Effective electron mass, minimum direct gap and volume per atom, crystals that contain hydrogen

The table lists effective electron mass, minimum direct gap and volume per atom for 10 crystals that contain hydrogen, calculated with PBEsol in VASP 6.6.1.

```
crystal        structure  electron mass (mₑ)  minimum direct gap (eV)  volume per atom (Å³)
KHBr2             I4/mcm                0.34                      4.4                27.140
LiH2IO              Cmcm                0.32                      3.7                14.751
LiAlH4            I4_1/a                0.49                      3.6                 8.411
NaHS                Pbcm                0.33                      3.0                16.434
InGe3H3O6            R3m                1.36                      2.4                13.776
NaH2N                I-4                0.47                      2.0                12.201
CaMgFeH6           F-43m                0.88                      1.5                 8.139
Ca2MgBi2H4O10        P-1                0.51                      1.5                12.222
Sr3ReH7         P6_3/mmc                0.96                      0.9                15.013
Ca5As3H         P6_3/mcm                0.90                      0.5                22.144
```

The largest effective electron mass belongs to InGe3H3O6 (1.36 mₑ), the smallest effective electron mass to LiH2IO (0.32 mₑ). A larger effective electron mass generally goes with a smaller minimum direct gap here, though not in every case. Compare InGe3H3O6 and CaMgFeH6. InGe3H3O6 has a larger effective electron mass (1.36 mₑ vs 0.88 mₑ), but its minimum direct gap is larger: 2.4 eV vs 1.5 eV.